Minimum direct gap, electron affinity and mean nearest-neighbour distance of films with (100) faces

Below are the minimum direct gap, electron affinity and mean nearest-neighbour distance for 10 films with (100) faces. All values come from PBEsol calculations that I ran in the unnamed plane-wave code.

| crystal | crystal structure | film | minimum direct gap (eV) | electron affinity (eV) | mean nearest-neighbour distance (Å) |
|---|---|---|---|---|---|
| SnSiO4(100) | I-4 | 7.9 Å | 3.1 | 5.353 | 1.68 |
| CaLi2SiO4(100) | I-42m | 5.0 Å | 3.6 | 3.057 | 1.77 |
| GaInO3(100) | C2/m | 12.7 Å | 1.9 | 4.934 | 1.91 |
| ZrTiO4(100) | – | 10 Å, O at the surface | 2.7 | 4.023 | 1.93 |
| ScZrTaO6(100) | P4_2nm | 7.2 Å | 3.5 | 4.271 | 1.95 |
| Ba2Cu2O3(100) | C2/m | 6.5 Å | 1.7 | 1.771 | 1.96 |
| FeAsSe(100) | P2_1/c | 10.7 Å | 0.3 | 4.721 | 2.28 |
| Zn4TeSe2S(100) | I-42m | 14.2 Å | 0.8 | 4.130 | 2.36 |
| Mg2InCuS4(100) | I-42m | 11.2 Å | 1.4 | 3.853 | 2.36 |
| GaIn2Sb2As(100) | Imm2 | 8.8 Å | 0.8 | 3.866 | 2.58 |

In general, a larger minimum direct gap goes with a smaller mean nearest-neighbour distance in this set, with some exceptions. An example against the trend: ScZrTaO6(100) has a larger minimum direct gap than GaInO3(100), 3.5 eV compared with 1.9 eV, and still a larger mean nearest-neighbour distance, 1.95 Å compared with 1.91 Å. The mean nearest-neighbour distance ranges from 1.68 Å for SnSiO4(100) to 2.58 Å for GaIn2Sb2As(100).